### Point defects in crystals that contain selenium: distance to the site's neighbours, change in volume per atom and density of states near the Fermi level

This table summarises the distance to the site's neighbours, change in volume per atom and density of states near the Fermi level of 8 point defects in crystals that contain selenium. The values are not measured but were calculated with PBE+D3(BJ) in VASP.

| crystal | crystal structure | defect | mean distance to neighbours (Å) | change in volume (%) | DOS within 0.4 eV of the Fermi level (states/eV per atom) |
|---|---|---|---|---|---|
| ZrGeSeS3 | P3m1 | 16.7% P | 2.62 | −2.281 | 0.276 |
| Hf4Te3Se5 | Cm | 10% P | 2.54 | −2.117 | 0.215 |
| TaSe2 | CdI2 type | 12.5% P, −2.25% biaxial strain in the (0001) plane | 2.46 | −1.923 | 0.442 |
| NbWSe2S2 | P-6m2 | 12.5% As | 2.65 | −0.747 | 0.427 |
| TaTeSe | R3m | 25% Bi | 2.92 | 1.491 | 0.705 |
| ZrSnTeSe3 | P3m1 | Bi-doped, cell of 24 atoms | 2.86 | 1.529 | 0.256 |
| TiSnSe4 | P-3m1 | Zr-doped, cell of 24 atoms | 2.68 | 1.988 | 0.244 |
| Ta2Se3S | P3m1 | I-doped, cell of 24 atoms | 2.83 | 2.580 | 0.544 |

As a rule, though with some exceptions, the crystals with a larger change in volume per atom are also those with a larger distance to the site's neighbours. TaSe2 with 12.5% P departs from this trend. Its change in volume per atom is larger than that of ZrGeSeS3 with 16.7% P (−1.923 % against −2.281 %), yet its distance to the site's neighbours is smaller (2.46 Å against 2.62 Å). The change in volume per atom ranges from −2.281 % for ZrGeSeS3 with 16.7% P to 2.580 % for I-doped Ta2Se3S.